CP2K 2026.2 calculations with PBE+D3(BJ) provided the band gaps of the 7 crystals of space group P1 in the table. The structures used here had been relaxed previously with a separate method, PBEsol. The mean atomic mass is determined by the formula and requires no calculation.

```
crystal	mean atomic mass (u)	band gap (eV)
BPO4	18	5.39
Al5InAs3P3	47	1.50
Al3In2BN6	34	2.36
Al3InB2N6	25	3.26
Al6GaInAs8	59	1.26
Al4GaAs2P3	42	1.59
Zn6Te2Se3S	76	0.49
```

Of the crystals listed, BPO4 has the largest band gap (5.39 eV) and Zn6Te2Se3S the smallest (0.49 eV). Arranged by mean atomic mass, the crystals appear in precisely the inverse of their order by band gap. Averaged over the 3 crystals that contain boron, the band gap is 3.67 eV. Over the other crystals it is 1.21 eV. The band gaps given here were calculated with PBE+D3(BJ), which tends to yield values smaller than those measured. The calculations do not indicate which of these crystals can actually be made, and certain of them have been described only in theory.